### Table of gap between filled and empty levels and maximum atomic spin moment for point defects in crystals that contain boron

We calculated the gap between filled and empty levels and maximum atomic spin moment of 14 point defects in crystals that contain boron with r2SCAN in VASP. The results are collected in the table. The structures used here had been relaxed with PBE in a previous step.

```
crystal      crystal structure                                     defect  gap between filled and empty levels (eV)  max. spin moment of an atom (μB)
AlB2N3                  Cmc2_1           N interstitial, cell of 49 atoms                                     1.475                               0.5
Ca3BN3                  P4/mmm  N vacancy (5-fold site), cell of 27 atoms                                     0.000                               0.1
B2SbAs                   P-4m2               Sb vacancy, cell of 31 atoms                                     0.000                               0.2
AlB5N6                    P31m  B vacancy (site 2 of 2), cell of 35 atoms                                     0.911                               0.5
AlBSbAs                    R3m           H interstitial, cell of 29 atoms                                     0.377                               0.3
AlGaB4N6                  P3m1                 Pb-doped, cell of 48 atoms                                     0.817                               0.3
Sr2MgB2O6                 C2/m                                     25% Ge                                     0.942                               0.3
BN                    wurtzite           H interstitial, cell of 37 atoms                                     1.935                               0.4
YFe3B4O12                  R32                                    8.33% N                                     0.582                               4.2
GaIn2B3P3N3               P31m           P interstitial, cell of 37 atoms                                     0.000                               0.2
CaPtB2O6                   R-3                 Sb-doped, cell of 40 atoms                                     0.000                               0.2
Al3B3AsP5                 Pmm2  P vacancy (site 2 of 3), cell of 23 atoms                                     0.000                               0.2
B5AsP2N2                    Cm               As vacancy, cell of 39 atoms                                     0.341                               0.3
BPO4                       I-4                 Sn-doped, cell of 30 atoms                                     0.019                               0.1
```

- Crystals that contain phosphorus, 4 in this table, reach a mean gap between filled and empty levels of 0.090 eV. The remaining crystals have a mean of 0.704 eV.
- In general, the gap between filled and empty levels is larger where the maximum atomic spin moment is larger.
- The Sb vacancy in B2SbAs and Sn-doped BPO4 run against this tendency. The maximum atomic spin moment is 0.2 μB for the Sb vacancy in B2SbAs and 0.1 μB for Sn-doped BPO4, but the gap between filled and empty levels of the Sb vacancy in B2SbAs, 0.000 eV, is smaller than that of Sn-doped BPO4, 0.019 eV.